Crystals that contain nickel, calculated maximum zone-centre phonon frequency without LO shift, density and bulk modulus

The table lists maximum zone-centre phonon frequency without LO shift, density and bulk modulus for 7 crystals that contain nickel. All values were calculated at the PBE level with the unnamed plane-wave code.

| crystal | structure | max. phonon at Γ, no LO shift (cm⁻¹) | density (g/cm³) | bulk modulus (GPa) |
|---|---|---|---|---|
| ZnNiSn8 | C222 | 157.24 | 7.174 | 49.53 |
| CoNiF4 | Cmmm | 460.97 | 4.562 | 104.78 |
| Be12Ni | I4/mmm | 871.99 | 2.597 | 123.27 |
| NiAu7 | Fm-3m | 158.63 | 17.400 | 145.34 |
| AlNiCu2 | F-43m | 296.86 | 7.305 | 149.23 |
| NiPtW2 | Pmmm | 212.56 | 17.678 | 274.39 |
| NiRu5 | Pmn2_1 | 263.74 | 11.669 | 290.05 |

Where the density is higher, the bulk modulus is usually higher too. Compare ZnNiSn8 (density 7.174 g/cm³, bulk modulus 49.53 GPa) with Be12Ni (density 2.597 g/cm³, bulk modulus 123.27 GPa). Here the crystal with the higher density has the lower bulk modulus. Of all entries, NiPtW2 has the highest density, 17.678 g/cm³. Be12Ni has the lowest one, 2.597 g/cm³.